## Elastic constant C33, longitudinal speed of sound and density of states near the Fermi level across crystals that contain nitrogen

This table covers 6 crystals that contain nitrogen. Its columns give the elastic constant C33, longitudinal speed of sound and density of states near the Fermi level, computed with LDA using CP2K 2026.2.

| crystal | structure | C33 (GPa) | longitudinal speed of sound (km/s) | DOS within 0.2 eV of the Fermi level (states/eV per atom) |
|---|---|---|---|---|
| AlBAsN | P3m1 | 359 | 8.3 | 0.1 |
| AlInSbN | R3m | 150 | 4.4 | 0.2 |
| AlGa2As2N | P3m1 | 202 | 5.4 | 0.1 |
| ZrMoN2 | P-6m2 | 488 | 7.8 | 0.6 |
| TiVCN | P4/mmm | 751 | 10.4 | 0.5 |
| In3AsPN | P3m1 | 150 | 4.5 | 0.1 |

The longitudinal speed of sound and the elastic constant C33 tend to move together. A higher longitudinal speed of sound usually comes with a higher elastic constant C33. There can be exceptions. Not every pair follows this. For AlBAsN, the longitudinal speed of sound is 8.3 km/s, above the 7.8 km/s of ZrMoN2. But the elastic constant C33 of AlBAsN is 359 GPa, which is lower than the 488 GPa of ZrMoN2. TiVCN has the highest longitudinal speed of sound here, 10.4 km/s. AlInSbN has the lowest, 4.4 km/s.